Table of formation energy and band gap for crystals of space group Imm2 that contain selenium

Here we list formation energy and band gap for 12 crystals of space group Imm2 that contain selenium. The calculations used PBE and were run in VASP. The mean atomic mass is given by the formula of each crystal. It is not a result of the calculations.

| crystal | formation energy (eV/atom) | band gap (eV) | mean atomic mass (u) |
|---|---|---|---|
| Hg3TeSe2 | -0.18 | 0.000 | 147.9 |
| CdHg4TeSe4 | -0.26 | 0.000 | 135.8 |
| ZrAu2PbSe4 | -0.39 | 0.000 | 126.0 |
| SnPb4TeSeS3 | -0.46 | 0.235 | 125.0 |
| Na2Bi2Te3Se | -0.53 | 0.441 | 115.7 |
| SrZrAu2Se4 | -0.78 | 0.000 | 111.1 |
| Cu2GeSe3 | -0.25 | 0.000 | 72.8 |
| Na2La2SeO3 | -2.37 | 2.400 | 56.3 |
| Sc2GeSe2S2 | -1.25 | 0.614 | 54.9 |
| Ti2SeS | -1.28 | 0.000 | 51.7 |
| Zn3SeO2 | -1.09 | 0.000 | 51.2 |
| Sc2GeSeS3 | -1.28 | 0.462 | 48.2 |

In most cases, the formation energy is higher where the mean atomic mass is higher. This is a tendency, not a rule. The trend does not hold for SnPb4TeSeS3 and Cu2GeSe3. Mean atomic mass: 125.0 u for SnPb4TeSeS3, 72.8 u for Cu2GeSe3. Formation energy: -0.46 eV/atom for SnPb4TeSeS3, -0.25 eV/atom for Cu2GeSe3. So SnPb4TeSeS3 has the higher mean atomic mass, but its formation energy is lower. The highest formation energy belongs to Hg3TeSe2 (-0.18 eV/atom). The lowest formation energy belongs to Na2La2SeO3 (-2.37 eV/atom). Of the crystals listed, 4 contain tellurium. On average their formation energy is -0.36 eV/atom. The other crystals average -1.09 eV/atom.